The values in the following table, the c-axis product of resistivity and mean free path and electron–phonon coupling constant of 9 crystals that contain carbon, were obtained from PBEsol calculations in the unnamed code. The mean atomic mass listed here follows from the formula and is not an outcome of the calculations.

| crystal | mean atomic mass (u) | c-axis product of resistivity and mean free path (×10⁻¹⁶ Ω m²) | electron–phonon coupling λ |
|---|---|---|---|
| W2SiC (P-6m2) | 101.94 | 10.8 | 0.310 |
| TaW2CN2 (P-6m2) | 98.11 | 12.8 | 0.370 |
| TaMoC2 (P-3m1) | 75.23 | 9.3 | 0.920 |
| NbWC2 (P-6m2) | 75.19 | 21.6 | 0.543 |
| HfNbC2 (R-3m) | 73.85 | 9.8 | 0.546 |
| TaNbVC2 (R3m) | 69.76 | 10.9 | 0.370 |
| Nb3CN (R3m) | 60.95 | 9.5 | 0.950 |
| HfTi2CN2 (P-3m1) | 52.37 | 12.2 | 0.532 |
| V2GaC (R3m) | 45.90 | 39.4 | 0.225 |

The c-axis product of resistivity and mean free path and the electron–phonon coupling constant largely run against each other: a larger c-axis product of resistivity and mean free path usually comes with a smaller electron–phonon coupling constant. Not every pair fits, however. Compared with W2SiC, NbWC2 has the larger c-axis product of resistivity and mean free path, 21.6 ×10⁻¹⁶ Ω m² against 10.8 ×10⁻¹⁶ Ω m², and still its electron–phonon coupling constant of 0.543 is larger than the 0.310 of W2SiC.